**Computed maximum atomic spin moment, mean nearest-neighbour distance, surface energy and density of states near the Fermi level in films that contain arsenic**

We calculated the maximum atomic spin moment, mean nearest-neighbour distance, surface energy and density of states near the Fermi level of 8 films that contain arsenic with PBEsol in the unnamed code and give the results in the table.

```
crystal         crystal structure    film  max. spin moment of an atom (μB)  mean nearest-neighbour distance (Å)  surface energy (J/m²)  DOS within 0.2 eV of the Fermi level (states/eV per atom)
BaFe2As2(100)              I4/mmm   5.9 Å                             1.925                                 2.46                  1.334                                                      0.959
VCr2As2I2(001)               C2/m  18.4 Å                             2.949                                 2.55                  0.104                                                      0.438
ThCo2As2(100)              P4/nmm   6.2 Å                             0.234                                 2.42                  1.551                                                      0.946
BaCr2As2(101)              I4/mmm  11.4 Å                             2.800                                 2.56                  1.108                                                      0.840
CaFe2As2(100)              I4/mmm   7.9 Å                             1.735                                 2.41                  1.593                                                      0.807
Fe2As(001)                 P4/nmm  11.5 Å                             2.466                                 2.38                  1.065                                                      0.856
KMnCoAs2(100)               I-4m2   3.8 Å                             3.151                                 2.48                  1.017                                                      0.504
MnGaFeAs(001)                P2_1   4.7 Å                             2.810                                 2.44                  1.218                                                      0.567
```

The largest maximum atomic spin moment in the set belongs to KMnCoAs2(100) at 3.151 μB, the smallest to ThCo2As2(100) at 0.234 μB. Sorting by maximum atomic spin moment roughly sorts by surface energy as well, but in the opposite direction. One case against the tendency: MnGaFeAs(001) has a maximum atomic spin moment of 2.810 μB and Fe2As(001) one of 2.466 μB, but the surface energy of MnGaFeAs(001) (1.218 J/m²) is higher than that of Fe2As(001) (1.065 J/m²).